**Magnesium vacancies: outward shift of the neighbours and defect formation energy**

The table below lists the outward shift of the neighbours and defect formation energy of 8 magnesium vacancies, all calculated with SevenNet-l3i5+D3(BJ) in SevenNet 0.13.0.

| crystal | crystal structure | defect | mean outward shift of neighbours (Å) | defect formation energy (eV) |
|---|---|---|---|---|
| MgO | P4_2/mnm | Mg vacancy, cell of 31 atoms | 0.226 | 8.94 |
| MgGaInO4 | R3m | Mg vacancy, cell of 27 atoms | 0.116 | 8.80 |
| MgZnO2 | P-4m2 | Mg vacancy, cell of 31 atoms | 0.172 | 8.25 |
| Mg4ZnO5 | R-3m | Mg vacancy (site 1 of 2), cell of 39 atoms | 0.105 | 7.96 |
| Mg2TiSiO6 | Cm | Mg vacancy (6-fold site), cell of 29 atoms | 0.042 | 7.83 |
| Mg3ZnO4 | Pm-3m | Mg vacancy, cell of 31 atoms | 0.095 | 7.46 |
| Mg3Zn4SeS6 | Cm | Mg vacancy (site 1 of 3), cell of 27 atoms | −0.161 | 5.47 |
| Mg4Ta2Se9 | P-3c1 | Mg vacancy (site 1 of 2), cell of 29 atoms | −0.108 | 3.05 |

There is a tendency in the table: a larger outward shift of the neighbours mostly comes with a higher defect formation energy. Compare the Mg vacancy in MgZnO2 with the Mg vacancy in MgGaInO4. Although the Mg vacancy in MgZnO2 has a larger outward shift of the neighbours (0.172 Å versus 0.116 Å), its defect formation energy is lower (8.25 eV versus 8.80 eV). The Mg vacancy in MgO has the largest outward shift of the neighbours in the table, at 0.226 Å, and the Mg vacancy in Mg3Zn4SeS6 has the smallest outward shift of the neighbours, at −0.161 Å. These are neutral defects. Their energies are taken relative to the pure elements, with which atoms are exchanged.